**Poisson's ratio, shear modulus and elastic constant C13 of crystals that contain vanadium**

I ran r2SCAN calculations in the unnamed plane-wave code for 11 crystals that contain vanadium. The table gives their Poisson's ratio, shear modulus and elastic constant C13.

```
crystal       structure  Poisson's ratio  shear modulus (GPa)  C13 (GPa)
V2WCN2             P3m1           0.2020                  266      137.7
TiV2MoN4           P3m1           0.2260                  224      173.8
TaNb2VC4          I-4m2           0.2218                  216      136.6
Hf2VCN2            P3m1           0.2208                  174      156.8
TaVN             P4/nmm           0.2741                  158      181.3
ZrVWC2              R3m           0.2509                  143      152.2
Ta2VWC2            P3m1           0.2799                  140      156.2
TaVC2             P-6m2           0.3259                  116      142.2
Nb2V2Si4As3P       I4mm           0.2329                  105       75.9
V2SiC            P4/mmm           0.2861                   99       84.5
V7Co             I4/mmm           0.3642                   62      147.2
```

Shear modulus and Poisson's ratio mostly move in opposite directions. Where the shear modulus is higher, the Poisson's ratio is usually lower. Against this, TiV2MoN4 has a higher shear modulus than Hf2VCN2 (224 GPa against 174 GPa). Its Poisson's ratio, 0.2260, is higher than that of Hf2VCN2, 0.2208. Another exception is TaVN compared with Nb2V2Si4As3P. TaVN has the higher shear modulus, at 158 GPa against 105 GPa. Its Poisson's ratio is nonetheless higher, at 0.2741 against 0.2329 for Nb2V2Si4As3P. 4 crystals in the table contain nitrogen. Their mean shear modulus is 206 GPa, against 126 GPa for the others.